# Data on films that contain oxygen: net spin moment per atom and density of states near the Fermi level

For each of 8 films that contain oxygen, the table gives the net spin moment per atom and density of states near the Fermi level as calculated with r2SCAN in VASP. The structures used had previously been relaxed with PBEsol.

```
crystal            crystal structure                     film  net moment per atom (μB)  DOS within 0.2 eV of the Fermi level (states/eV per atom)
Cu3SeO2(101)                       –   8 Å, Se at the surface                       0.1                                                      0.323
Ti3O5(001)                      Cmcm                    9.9 Å                       0.1                                                      0.341
Ti3Nb3Se2O10(100)                  –  10 Å, Se at the surface                       0.1                                                      0.356
Ir3Ru3Se2O10(010)                  –  10 Å, Se at the surface                       0.1                                                      0.468
Ti8Mn4C3O3(110)                    –   7 Å, Mn at the surface                       0.8                                                      0.509
Ni3S2O(001)                        –   14 Å, O at the surface                       0.5                                                      0.545
Nd2CuO4(100)                  I4/mmm                    3.9 Å                       0.9                                                      0.553
Fe2O3(0001)                     R-3c                    6.6 Å                       1.3                                                      0.556
```

There is a general tendency for a higher density of states near the Fermi level to be accompanied by a larger net spin moment per atom. The tendency does not hold for Ni3S2O(001) and Ti8Mn4C3O3(110). Here the crystal with the higher density of states near the Fermi level, Ni3S2O(001) (0.545 states/eV per atom against 0.509 states/eV per atom), has the smaller net spin moment per atom (0.5 μB against 0.8 μB).